## Table of volume per atom and elastic constant C33 for crystals that contain lead

For 14 crystals that contain lead, the volume per atom and elastic constant C33 were calculated with PET-OMAD-S using UPET 0.3.1, and the results are collected below. Unlike the calculated columns, the mean atomic mass comes from the formula.

| crystal | structure | volume per atom (Å³) | mean atomic mass (u) | C33 (GPa) |
|---|---|---|---|---|
| Ta3Nb3Pb2 | R32 | 18.7 | 154 | 191 |
| Zn2PbSe2S | P-3m1 | 20.4 | 88 | 117 |
| Si2SnPbC2 | P3m1 | 17.3 | 68 | 113 |
| Cu2PbAsP | P4mm | 20.3 | 88 | 98 |
| GePbC | P3m1 | 19.2 | 97 | 91 |
| SiGe2Pb | R3m | 26.1 | 95 | 90 |
| Zn2PbAsP | P4mm | 22.9 | 89 | 80 |
| SnPb6S7 | R-3 | 25.4 | 113 | 70 |
| Sn2Pb5Se2S5 | R3m | 25.9 | 114 | 68 |
| GeSn2Pb4C | P-4m2 | 30.9 | 144 | 55 |
| GeSnPb4 | P3m1 | 36.9 | 170 | 53 |
| SiPb9 | R3m | 39.0 | 189 | 52 |
| SnPbS4 | I-4 | 27.5 | 76 | 33 |
| GePbP2 | I-42d | 23.5 | 85 | 31 |

In most cases, the higher the elastic constant C33, the smaller the volume per atom. Exceptions exist. One is GeSn2Pb4C, whose elastic constant C33 of 55 GPa is higher than the 31 GPa of GePbP2, while its volume per atom of 30.9 Å³ is larger than the 23.5 Å³ of GePbP2. The same kind of exception is seen for Zn2PbSe2S relative to GePbC. The elastic constant C33 of Zn2PbSe2S is higher at 117 GPa versus 91 GPa, yet its volume per atom of 20.4 Å³ is larger than the 19.2 Å³ found for GePbC. Of all entries, Ta3Nb3Pb2 has the highest elastic constant C33, at 191 GPa, and GePbP2 the lowest elastic constant C33, at 31 GPa.